### Crystals that contain scandium compared by Young's modulus, Poisson's ratio, density and Debye temperature

This entry collects calculated values of the Young's modulus, Poisson's ratio, density and Debye temperature for 12 crystals that contain scandium. All calculations were carried out in SevenNet 0.13.0 at the SevenNet-l3i5+D3(BJ) level.

```
crystal	structure	Young's modulus (GPa)	Poisson's ratio	density (g/cm³)	elastic Debye temperature (K)
ScVPb2O6	Amm2	75	0.3518	7.40	272.19
ScTaPb2O6	Amm2	127	0.3141	8.83	324.17
ScNbPb2O6	Amm2	116	0.3168	7.66	330.44
ScInCdO4	R3m	98	0.3815	5.71	347.58
LaScTa2O8	P2	136	0.3317	7.25	378.34
ScZnInO4	R3m	134	0.3464	5.34	435.34
ScIn3O6	R-3	167	0.3271	6.34	450.56
GdScO3	Pnma	196	0.3011	6.64	482.60
ScGa2InO6	R3	183	0.3172	5.95	511.86
ScGa2InO6	P-3m1	198	0.3145	5.74	536.31
ScAl2GaO6	P-3m1	250	0.2998	4.36	723.44
Sc5Al3N8	R-3m	301	0.2682	4.31	804.93
```

With 301 GPa, Sc5Al3N8 shows the highest Young's modulus of the set, while ScVPb2O6, with 75 GPa, shows the lowest. A tendency can be seen for the Young's modulus to be higher in those crystals whose Debye temperature is higher. An exception is ScInCdO4 compared with ScTaPb2O6: its Debye temperature is higher, 347.58 K against 324.17 K, yet its Young's modulus, 98 GPa, is lower than the 127 GPa of ScTaPb2O6. In the series ScVPb2O6 75 GPa, ScNbPb2O6 116 GPa, ScTaPb2O6 127 GPa, in which one element is replaced by the next member of its group, the Young's modulus increases at every step. Separating the 3 crystals that contain lead from the others gives mean Young's modulus values of 106 GPa and 185 GPa respectively.